**Worked example: distance to the site's neighbours and density of states near the Fermi level of point defects in crystals that contain germanium**

We begin with a table of 16 point defects in crystals that contain germanium, giving the distance to the site's neighbours and density of states near the Fermi level of each as calculated with PBEsol in the program GPAW 26.7.0.

```
crystal	crystal structure	defect	mean distance to neighbours (Å)	DOS within 0.4 eV of the Fermi level (states/eV per atom)
Si2GeC	R3m	P-doped, cell of 28 atoms	2.3734	0.2
Si3GeSn2	P3m1	25% Bi	2.8214	0.3
PdPtSiGe	Pmn2_1	25% Bi	2.8608	0.3
Si8Ge7C	Amm2	14.3% Sb	2.5581	0.2
Si3Ge4Sn	R3m	Al-doped, cell of 32 atoms	2.4451	0.1
TaGe2	P6_222	5.56% Zn	2.7597	0.3
Si5Ge2Sn	P3m1	Ga-doped, cell of 32 atoms	2.3974	0.1
Ge2Sn	P3m1	B-doped, cell of 24 atoms	2.1988	0.1
WSiGe	I4mm	In-doped, cell of 27 atoms	2.7316	0.2
Ge4SnC	P3m1	In-doped, cell of 24 atoms	2.5794	0.2
Si3GeC2	Pmm2	Ga-doped, cell of 24 atoms	2.1437	0.1
Ge3C	P-4m2	8.33% Ga	2.1306	0.1
NiPdSiGe	Pmm2	25% Cu	2.6457	0.4
WMoSi2Ge2	P4mm	12.5% Ga	2.6684	0.2
Ge	R-3	6.25% Sn	2.6560	0.2
WGe2	I4/mmm	Nb-doped, cell of 27 atoms	2.7204	0.3
```

Crystals with a larger distance to the site's neighbours tend, on the whole, to have a higher density of states near the Fermi level as well. Compare In-doped WSiGe with NiPdSiGe with 25% Cu. The distance to the site's neighbours of In-doped WSiGe is larger (2.7316 Å against 2.6457 Å), while its density of states near the Fermi level is lower (0.2 states/eV per atom against 0.4 states/eV per atom). Likewise, Al-doped Si3Ge4Sn has a larger distance to the site's neighbours than P-doped Si2GeC (2.4451 Å and 2.3734 Å respectively), while its density of states near the Fermi level is lower (0.1 states/eV per atom and 0.2 states/eV per atom). Taking the 5 crystals that contain carbon on their own, we find a mean distance to the site's neighbours of 2.3570 Å. For the remainder the mean is 2.6278 Å.